**Table of mean nearest-neighbour distance and Fermi velocity for crystals that contain magnesium**

The mean nearest-neighbour distance and Fermi velocity of 8 crystals that contain magnesium are listed below. They were computed with VASP, using r2SCAN-L.

```
crystal            mean nearest-neighbour distance (Å)  mean Fermi velocity (×10⁵ m/s)
MgScZn2 (Heusler)                               2.8281                            7.14
MgScAu2 (Heusler)                               2.8899                            7.05
YMg3 (Fm-3m)                                    3.1370                            6.45
CaMg3 (Fm-3m)                                   3.1944                            6.29
LaMg3 (Fm-3m)                                   3.2214                            5.81
SrMg3 (Fm-3m)                                   3.2957                            5.35
MgScAg2 (Heusler)                               2.9123                            5.04
MgScCu2 (Heusler)                               2.7497                            5.04
```

The mean nearest-neighbour distance is largest for SrMg3, with 3.2957 Å. It is smallest for MgScCu2, with 2.7497 Å. For these crystals, the mean nearest-neighbour distance and the Fermi velocity appear unrelated. Along MgScCu2 2.7497 Å, MgScAg2 2.9123 Å, MgScAu2 2.8899 Å, one element is replaced by the next one down its group. The mean nearest-neighbour distance follows no steady direction.